For 13 elemental crystals, the density and volume per atom were calculated with r2SCAN, using the unnamed plane-wave code, and are given below.

```
crystal  structure  density (g/cm³)  volume per atom (Å³)
Rb            Pnma             1.46                  97.3
K           P6/mmm             0.85                  76.6
Te            C2/m             6.48                  32.7
Br        I4_1/amd             4.41                  30.1
Lu             bcc             9.85                  29.5
Lu             fcc             9.95                  29.2
Sb          P6/mmm             7.05                  28.7
Ti            Fmmm             4.30                  18.5
Ti           Pm-3n             4.55                  17.5
Ag        P6_3/mmc            10.35                  17.3
Re           Pm-3m            18.39                  16.8
Mo          P6/mmm             9.66                  16.5
Pd          P6/mmm            11.56                  15.3
```

Where the volume per atom was larger, the density was usually lower. One counterexample was Lu (bcc), whose volume per atom of 29.5 Å³ was larger than that of Ti (Pm-3n), at 17.5 Å³. Its density, 9.85 g/cm³, was nevertheless higher than the 4.55 g/cm³ found for Ti (Pm-3n). Compared with Ti (Pm-3n), Lu (bcc) had a larger volume per atom but heavier atoms on average (174.97 u against 47.87 u), and this made it the denser of the two. The volume per atom of Re, 16.8 Å³, was close to that of Mo, 16.5 Å³. Their densities differed clearly, however: 18.39 g/cm³ against 9.66 g/cm³. The volume per atom ranged from 15.3 Å³ for Pd to 97.3 Å³ for Rb.